How crystals that contain selenium compare in effective electron mass, density and effective hole mass

The table below lists the effective electron mass, density and effective hole mass of 18 crystals that contain selenium, all calculated with r2SCAN in VASP.

| crystal | structure | electron mass (mₑ) | density (g/cm³) | hole mass (mₑ) |
|---|---|---|---|---|
| TaCu3SeS3 | R3m | 1.177 | 5.35 | 0.757 |
| ScCu3Se3 | R-3 | 1.043 | 6.05 | 0.337 |
| Li2SeO4 | Cmcm | 0.722 | 3.44 | 2.359 |
| Zn4PbTe4Se | R3m | 0.718 | 5.81 | 0.345 |
| Li4SeS3 | P3m1 | 0.487 | 2.48 | 1.049 |
| SnPb2Se2S | I4mm | 0.323 | 7.12 | 0.255 |
| SnSeS | Pc | 0.320 | 4.13 | 0.678 |
| Li2AlInSe4 | I-4 | 0.297 | 3.96 | 0.583 |
| LiInSe2 | Pna2_1 | 0.261 | 4.40 | 0.667 |
| Mg3SeS2 | R3 | 0.257 | 2.52 | 0.755 |
| Zn4CdSe2S3 | R3m | 0.164 | 4.75 | 0.407 |
| Zn6Te3Se2S | P3m1 | 0.139 | 5.33 | 0.301 |
| Cd3SeS2 | Imm2 | 0.130 | 5.01 | 0.322 |
| MgCd4HgSe4S2 | Cm | 0.118 | 5.33 | 0.312 |
| Cd4TeSeS2 | P3m1 | 0.113 | 5.23 | 0.316 |
| Mn2CdSe2S | Imm2 | 0.110 | 4.46 | 0.304 |
| Cd8Te6SeS | Pmm2 | 0.093 | 5.58 | 0.224 |
| Cd2HgSeS2 | Imm2 | 0.081 | 5.87 | 0.213 |

In most rows, effective hole mass and density pull in opposite directions: a larger effective hole mass usually comes with a lower density. One pair that goes against it is TaCu3SeS3 and Mn2CdSe2S. Although TaCu3SeS3 has the larger effective hole mass, 0.757 mₑ compared with 0.304 mₑ, its density of 5.35 g/cm³ is higher than the 4.46 g/cm³ of Mn2CdSe2S. A close match in effective hole mass does not guarantee one in density. TaCu3SeS3 (0.757 mₑ) and Mg3SeS2 (0.755 mₑ) show this, with densities of 5.35 g/cm³ and 2.52 g/cm³.